For 8 point defects in crystals that contain oxygen I calculated the defect formation energy, maximum atomic spin moment and maximum gap near the Fermi level with PBE, using GPAW 26.7.0. The results are in the table.

| crystal | crystal structure | defect | defect formation energy (eV) | max. spin moment of an atom (μB) | max. gap near the Fermi level (eV) |
|---|---|---|---|---|---|
| GeSn3O8 | Immm | Sn vacancy (site 2 of 2), cell of 23 atoms | 11.5 | 0.4 | 0.744 |
| GeO2 | P4_2/mnm | Ge vacancy, cell of 23 atoms | 6.2 | 0.4 | 1.368 |
| HfTiSi2O8 | Cmmm | F interstitial, cell of 25 atoms | 1.5 | 0.2 | 1.397 |
| HfTiO4 | P2_1/m | Ti vacancy, cell of 23 atoms | 12.0 | 0.6 | 2.017 |
| HfSiGe2O8 | P2 | Ge vacancy (site 2 of 2), cell of 23 atoms | 10.0 | 0.4 | 2.534 |
| SiGeO4 | P2_12_12 | Ge vacancy, cell of 23 atoms | 9.9 | 0.3 | 2.745 |
| ZrHf3O8 | P1 | Hf vacancy (site 1 of 3), cell of 23 atoms | 15.8 | 0.5 | 3.720 |
| MgAl2O4 | spinel | Al vacancy, cell of 27 atoms | 11.7 | 0.3 | 4.255 |

The maximum atomic spin moment ranges from 0.2 μB for the F interstitial in HfTiSi2O8 to 0.6 μB for the Ti vacancy in HfTiO4. On the whole, the maximum atomic spin moment is larger where the defect formation energy is higher.

I note the Al vacancy in MgAl2O4 against the Ge vacancy in GeO2 as an exception: the defect formation energy is 11.7 eV vs. 6.2 eV, so the defect formation energy of the Al vacancy in MgAl2O4 is higher, while its maximum atomic spin moment, 0.3 μB, is smaller than the 0.4 μB I get for the Ge vacancy in GeO2. Mean maximum atomic spin moment: 0.3 μB for the 3 crystals that contain silicon, 0.4 μB for the others.